Here we summarize r2SCAN calculations in VASP of the maximum zone-centre phonon frequency without LO shift, basal-plane lattice thermal conductivity at 300 K and formation energy for 13 crystals that contain selenium. Note that the mean atomic mass comes from the formula alone, not from the calculations.

```
crystal,structure,mean atomic mass (u),"max. phonon at Γ, no LO shift (cm⁻¹)",basal-plane lattice thermal conductivity at 300 K (W/(m K)),formation energy (eV/atom)
Al2TeSe4,I4/m,71.1,419,4,-0.73
CsLaSe2,R-3m,107.4,163,2,-2.10
CsScSe2,R-3m,84.0,271,3,-1.84
MgIn2Se4,I-42m,81.4,284,6,-0.92
Sr2CaSe3,P-3m1,75.4,232,8,-2.35
Be2SeS,I-42d,32.3,635,54,-1.07
MgAl2Se4,I-42m,56.3,419,16,-1.15
Mg2TeSe,P3m1,63.8,296,13,-1.24
CsYSe2,R-3m,94.9,205,3,-2.04
Ca2MgSe3,P-3m1,56.9,290,5,-2.01
MgGa2Se4,I-42m,68.5,292,13,-0.92
Be4Te3Se,P-4m2,62.2,552,45,-0.56
K6SeS2,I4/mmm,42.0,208,3,-1.27
```

Of all the crystals listed, Be2SeS has the highest basal-plane lattice thermal conductivity at 300 K (54 W/(m K)) and CsLaSe2 the lowest (2 W/(m K)). The maximum zone-centre phonon frequency without LO shift and the basal-plane lattice thermal conductivity at 300 K tend to move in the same direction here, so crystals with a higher maximum zone-centre phonon frequency without LO shift generally have a higher basal-plane lattice thermal conductivity at 300 K. The trend does not hold for Al2TeSe4 and Sr2CaSe3. With 419 cm⁻¹ against 232 cm⁻¹, Al2TeSe4 has the higher maximum zone-centre phonon frequency without LO shift, and still its basal-plane lattice thermal conductivity at 300 K, at 4 W/(m K), is lower than that of Sr2CaSe3, at 8 W/(m K).